For 9 crystals that contain phosphorus, the table gives the volumes per atom. These are calculated values, obtained with MACE-MPA-0+D3(BJ) in MACE 0.3.16. We include the mean atomic mass for reference. It comes from the chemical formula, not from the calculations.

| crystal | structure | volume per atom (Å³) | mean atomic mass (u) |
|---|---|---|---|
| Li3PO4 | Pmn2_1 | 9.73 | 14 |
| AlB3P2N2 | Pmm2 | 13.24 | 19 |
| TiP2O7 | P2_1 | 13.25 | 22 |
| Zn4Si3GeP8 | P-4 | 19.18 | 42 |
| AlGa3P4 | P-43m | 20.23 | 45 |
| SbAsP2 | P1 | 21.44 | 65 |
| AlGaInP3 | C222_1 | 22.05 | 51 |
| Ga3InAs3P | Pm | 23.62 | 72 |
| AlGa2In3As3P3 | P31c | 24.31 | 69 |

Of all the crystals in the table, AlGa2In3As3P3 has the largest volume per atom, 24.31 Å³, and Li3PO4 the smallest, 9.73 Å³. Crystals with a larger volume per atom mostly have a higher mean atomic mass as well. AlGaInP3 and SbAsP2 go against this. Although AlGaInP3 has the larger volume per atom of the two (22.05 Å³ and 21.44 Å³), its mean atomic mass of 51 u is lower than the 65 u of SbAsP2. Averaged over the 4 crystals that contain gallium, the volume per atom is 22.55 Å³, compared with 15.37 Å³ for the remaining crystals.